Computed effective electron mass and minimum direct gap of crystals of space group R3

For 7 crystals of space group R3, the effective electron mass and minimum direct gap were calculated at the AM05 level in SIESTA 5.4.2. The results are tabulated below. The structures were not relaxed in these runs. They had been relaxed earlier with PBE. No calculation was needed for the mean atomic mass, which followed from the formula.

```
crystal	electron mass (mₑ)	mean atomic mass (u)	minimum direct gap (eV)
AlGaO3	0.31	29	3.651
NaLiTa2O6	0.86	49	3.213
ScAlBi2O6	0.56	59	3.015
HfZn2SnO6	0.28	52	2.518
AlInO3	0.26	38	2.340
MgCdSn2O6	0.21	47	1.592
ZnCdSn2O6	0.16	51	1.105
```

The effective electron mass was largest for NaLiTa2O6 (0.86 mₑ) and smallest for ZnCdSn2O6 (0.16 mₑ). Crystals with a larger minimum direct gap generally had a larger effective electron mass as well. Against the tendency, AlGaO3 shows a larger minimum direct gap than NaLiTa2O6 (3.651 eV vs. 3.213 eV), while its effective electron mass is smaller (0.31 mₑ vs. 0.86 mₑ). The mean effective electron mass was 0.22 mₑ among the 3 crystals that contain tin and 0.50 mₑ among the rest.